Table of mean nearest-neighbour distance and density for crystals of two elements

This table covers 10 crystals of two elements. For each crystal it gives mean nearest-neighbour distance and density. The values come from r2SCAN calculations run in VASP.

| crystal | mean nearest-neighbour distance (Å) | density (g/cm³) |
|---|---|---|
| HgPd (P4/mmm) | 2.8728 | 14.4 |
| AuSn (CsCl type) | 3.0425 | 12.1 |
| Ag3Sb (Pmmn) | 2.9541 | 9.5 |
| MgBi2 (Cmcm) | 3.1068 | 8.6 |
| HgS (P3_221) | 2.3804 | 7.6 |
| Gd2O3 (P-4m2) | 2.3024 | 7.4 |
| AlCu (CsCl type) | 2.5602 | 5.8 |
| TiSe2 (Pca2_1) | 2.5054 | 5.6 |
| Ge5Sn (I-4m2) | 2.5048 | 5.4 |
| Zn3P2 (Ia-3) | 2.3560 | 4.7 |

For HgPd, the density is 14.4 g/cm³. No other crystal in the table reaches this value. At the other end, Zn3P2 has the lowest density, 4.7 g/cm³. The density and the mean nearest-neighbour distance mostly rise together. Where the density is higher, the mean nearest-neighbour distance is usually larger too. Compare HgPd with MgBi2. The density is 14.4 g/cm³ for HgPd and 8.6 g/cm³ for MgBi2, so it is higher for HgPd. The mean nearest-neighbour distance is 2.8728 Å for HgPd and 3.1068 Å for MgBi2, which is smaller for HgPd.